**Computed values of mean nearest-neighbour distance, Fermi velocity and density of states near the Fermi level for crystals of space group P4mm that contain lead**

For each of 7 crystals of space group P4mm that contain lead, we calculated the mean nearest-neighbour distance, Fermi velocity and density of states near the Fermi level with PBEsol, using VASP, and the results are collected in the table below.

```
crystal   mean nearest-neighbour distance (Å)  mean Fermi velocity (×10⁵ m/s)  DOS within 0.2 eV of the Fermi level (states/eV per atom)
CdFeIrPb                                2.788                            2.35                                                      0.942
CdFeCoPb                                2.729                            2.59                                                      1.091
CdFePtPb                                2.812                            2.62                                                      1.020
CdFeNiPb                                2.729                            2.73                                                      0.896
FeNiAgPb                                2.689                            2.73                                                      1.033
FeNiHgPb                                2.735                            2.76                                                      0.844
ZnPdRuPb                                2.705                            4.75                                                      0.434
```

The density of states near the Fermi level ranges from 0.434 states/eV per atom for ZnPdRuPb up to 1.091 states/eV per atom for CdFeCoPb. As a rule, though not without exceptions, the crystals whose Fermi velocity is higher have a lower density of states near the Fermi level. FeNiAgPb and CdFeIrPb are an example that does not fit. Although the Fermi velocity of FeNiAgPb is higher (2.73 ×10⁵ m/s, versus 2.35 ×10⁵ m/s for CdFeIrPb), its density of states near the Fermi level is higher (1.033 states/eV per atom, versus 0.942 states/eV per atom).

Whether all of these crystals can be made is not something these calculations can answer. Some of them exist only on paper.